Calculated values of density of states near the Fermi level, change in volume per atom and distance to the site's neighbours for point defects in crystals that contain germanium

Listed below are the density of states near the Fermi level, change in volume per atom and distance to the site's neighbours of 7 point defects in crystals that contain germanium, each computed at the PBEsol level with VASP.

| crystal | crystal structure | defect | DOS within 0.4 eV of the Fermi level (states/eV per atom) | change in volume (%) | mean distance to neighbours (Å) |
|---|---|---|---|---|---|
| GeSnSb2 | R3m | 25% Se | 0.38 | -4.53 | 2.7412 |
| Si4GeC3 | Pmm2 | 16.7% N | 0.15 | 0.26 | 1.9821 |
| Si2Ge7Sn | R3m | 25% Ga | 0.12 | 0.34 | 2.4559 |
| W3MoSi7Ge | Pm | 7.14% Al | 0.22 | 0.67 | 2.6490 |
| GeSn | I-4m2 | 25% As, +1.5% biaxial strain in the (001) plane | 0.33 | 1.63 | 2.7141 |
| Ni3PtSi3Ge | Pm | 16.7% Pd | 0.29 | 2.89 | 2.5814 |
| Si6GeC5 | Pmm2 | 20% B | 0.07 | 3.72 | 2.0295 |

The distance to the site's neighbours ranged from 1.9821 Å for Si4GeC3 with 16.7% N to 2.7412 Å for GeSnSb2 with 25% Se. On the whole, the distance to the site's neighbours and the density of states near the Fermi level rose together: crystals whose distance to the site's neighbours was larger mostly also had a higher density of states near the Fermi level.

An exception was Si2Ge7Sn with 25% Ga, whose distance to the site's neighbours of 2.4559 Å exceeded the 1.9821 Å of Si4GeC3 with 16.7% N, while its density of states near the Fermi level of 0.12 states/eV per atom was lower than the 0.15 states/eV per atom of Si4GeC3 with 16.7% N. A mean distance to the site's neighbours of 2.6371 Å was found for the 3 crystals that contain tin, against 2.3105 Å for the others.